**The electron affinity, ionisation energy and minimum direct gap of films with (100) faces**

I used SIESTA with PBEsol to calculate the electron affinity, ionisation energy and minimum direct gap for 15 films with (100) faces. The table gives the values I obtained. Before these calculations, I had relaxed the crystal structures with PBE.

```
crystal,crystal structure,film,electron affinity (eV),ionisation energy (eV),minimum direct gap (eV)
SiO2(100),Pna2_1,5.1 Å,2.662,8.468,5.81
Al2O3(100),C2/m,11.6 Å,2.858,7.070,4.31
ZrO2(100),Pca2_1,5.3 Å,3.530,7.185,3.65
Sr2ZrTiO6(100),I4/m,5.7 Å,1.567,5.055,3.49
MgNb2O6(100),P-42_1m,7.1 Å,4.795,7.556,2.80
ZrTiO4(100),C2/m,5.1 Å,3.529,5.745,2.32
TaNbO5(100),Pmn2_1,9.6 Å,4.109,6.042,2.03
Ga2O3(100),C2/m,12.1 Å,5.241,7.071,1.84
In5AsP4(100),Imm2,4.2 Å,3.448,5.276,1.83
LiAgF2(100),Pmn2_1,9.4 Å,4.841,5.958,1.62
ZnCd4Te5(100),Imm2,9.2 Å,3.737,5.296,1.56
Al2GaIn2Sb5(100),Imm2,6.8 Å,4.437,4.711,0.49
GaInAs2(100),C2,21.1 Å,4.436,4.853,0.42
CdPb2As2(100),Cmc2_1,9.0 Å,3.885,4.243,0.38
GeSn(100),Pmm2,"11.0 Å, H-capped",4.017,4.335,0.32
```

Of all the crystals in the table, SiO2(100) has the largest minimum direct gap (5.81 eV) and GeSn(100) the smallest (0.32 eV). Crystals with a larger minimum direct gap mostly have a higher ionisation energy as well, though this is a tendency and not a strict rule. For Sr2ZrTiO6(100) and Ga2O3(100), the relation is reversed. The minimum direct gap of Sr2ZrTiO6(100) is larger (3.49 eV against 1.84 eV), but its ionisation energy is lower (5.055 eV against 7.071 eV). The 8 crystals that contain oxygen have a mean minimum direct gap of 3.28 eV, while the others have a mean of 0.95 eV. Although the minimum direct gap of Ga2O3(100) (1.84 eV) hardly differs from that of In5AsP4(100) (1.83 eV), the ionisation energy is 7.071 eV in one case and 5.276 eV in the other.